For 14 crystals of four elements, the bulk modulus, elastic constant C13 and elastic constant C33 were calculated with PET-OMAD-S using UPET 0.3.1, and the results are collected in the table below.

```
crystal     structure  bulk modulus (GPa)  C13 (GPa)  C33 (GPa)
Cs2InAuI6      P4/mmm               23.95      13.55         43
Sr2InTlCd4       R-3m               36.24      25.79         57
GaAuSnS4          I-4               36.06      31.44         57
MgZnCdTe3        P3m1               39.89      25.76         70
MgCd3Te2S2       P3m1               47.76      34.95         77
Zn2CdSe2S       I-4m2               62.32      52.48         86
BaGaCuP2        I-4m2               61.28      37.04         92
Mg2CdBiCl3     P4/mmm               41.26      22.52         96
Li2AgAuSn2      P-6m2               62.92      26.22        105
Ga2In5As6N        R3m               60.30      35.31        121
Y6GaPbB2       P4/mmm               61.93      28.19        130
MgBeCdS3         P3m1               63.92      45.20        142
Mg4SiSn3N8        R3m              128.13      62.97        240
Ta3Nb2VN6        P321              285.81     154.88        605
```

On the whole, the elastic constant C33 is higher where the bulk modulus is higher. Compared with Ga2In5As6N, Zn2CdSe2S has the higher bulk modulus (62.32 GPa against 60.30 GPa) and nevertheless the lower elastic constant C33 (86 GPa against 121 GPa), contrary to the tendency. The elastic constant C33 ranges from 43 GPa for Cs2InAuI6 to 605 GPa for Ta3Nb2VN6. The mean elastic constant C33 is 322 GPa for the 3 crystals that contain nitrogen and 87 GPa for those that do not.